### Calculated distance to the site's neighbours, maximum atomic spin moment and gap between filled and empty levels for carbon-doped crystals

The table below lists the distance to the site's neighbours, maximum atomic spin moment and gap between filled and empty levels of 6 carbon-doped crystals, all calculated with PBEsol in VASP.

\begin{tabular}{lrrrrr}
\hline
crystal & crystal structure & defect & mean distance to neighbours (Å) & max. spin moment of an atom (μB) & gap between filled and empty levels (eV) \\
\hline
Sr2IN & R-3m & C-doped, cell of 28 atoms & 2.73 & 0.3 & 0.24 \\
BeSiN2 & I-42d & C-doped, cell of 32 atoms & 1.82 & 0.3 & 0.00 \\
GaAl3N4 & P3m1 & C-doped, +3\% biaxial strain in the (0001) plane, cell of 32 atoms & 1.98 & 0.2 & 0.00 \\
GaAlN2 & P3m1 & C-doped, cell of 36 atoms & 1.95 & 0.2 & 0.00 \\
Sn3N4 & P6\_3/m & C-doped, cell of 28 atoms & 2.10 & 0.4 & 0.15 \\
Li4PH & I4\_1/a & C-doped, cell of 24 atoms & 2.22 & 0.3 & 0.10 \\
\hline
\end{tabular}

Crystals with a larger gap between filled and empty levels mostly have a larger distance to the site's neighbours as well, though not in every case. This does not hold for C-doped Sn3N4 and C-doped Li4PH, though: the gap between filled and empty levels of C-doped Sn3N4 is larger (0.15 eV compared with 0.10 eV), yet its distance to the site's neighbours is smaller than that of C-doped Li4PH (2.10 Å compared with 2.22 Å).